### Longitudinal speed of sound, basal-plane thermal expansion coefficient at 300 K and entropy at 298 K for a set of crystals of space group P4/nmm: calculated values

The table below lists the longitudinal speed of sound, basal-plane thermal expansion coefficient at 300 K and entropy at 298 K of 10 crystals of space group P4/nmm, calculated with PBEsol in VASP 6.6.1.

```
crystal,longitudinal speed of sound (km/s),basal-plane thermal expansion coefficient at 300 K (×10⁻⁶/K),entropy at 298 K (J/(K·mol of atoms))
LiBeP,7.84,16,17.7
TiSiSe,6.75,7,23.9
KLiS,5.22,28,28.9
Mg2Ge,5.30,27,33.4
KLiSe,4.06,29,34.0
NaZnAs,4.05,21,37.0
KLiTe,3.40,30,38.0
KCdP,3.83,21,38.1
KMgSb,3.70,21,39.4
CsLiSe,2.96,32,40.1
```

Across the table, the entropy at 298 K tends to decrease as the longitudinal speed of sound increases, though not in every case. One departure from the trend concerns Mg2Ge and KLiS. With a longitudinal speed of sound of 5.30 km/s, Mg2Ge lies above KLiS at 5.22 km/s, but its entropy at 298 K, 33.4 J/(K·mol of atoms), is higher than that of KLiS, 28.9 J/(K·mol of atoms). Of the crystals in the table, CsLiSe has the highest entropy at 298 K at 40.1 J/(K·mol of atoms), and LiBeP the lowest at 17.7 J/(K·mol of atoms).